Table lists 9 crystals that contain sulfur with band gap and mean nearest-neighbour distance, calculated with rMS-RPBEl in VASP.

| crystal | structure | band gap (eV) | mean nearest-neighbour distance (Å) |
|---|---|---|---|
| LiBS2 | I-42d | 2.967 | 2.071 |
| Al2Ag2SeS3 | C2 | 2.089 | 2.369 |
| HfS2 | Pca2_1 | 1.405 | 2.525 |
| SnS2 | Pbcn | 0.000 | 2.539 |
| TiS2 | Pca2_1 | 0.551 | 2.401 |
| Cu3AsS4 | P-43m | 0.000 | 2.291 |
| Au2S | Pn-3m | 2.242 | 2.291 |
| LiAgB2S4 | I-4 | 2.350 | 2.090 |
| ZrS2 | Pca2_1 | 1.247 | 2.544 |

Of all entries, ZrS2 has the largest mean nearest-neighbour distance and LiBS2 the smallest (2.544 Å and 2.071 Å). In most rows a larger band gap goes with a smaller mean nearest-neighbour distance. Counterexample: band gap of HfS2 is larger than that of Cu3AsS4 (1.405 eV, 0.000 eV), yet the mean nearest-neighbour distance of HfS2 is larger (2.525 Å, 2.291 Å).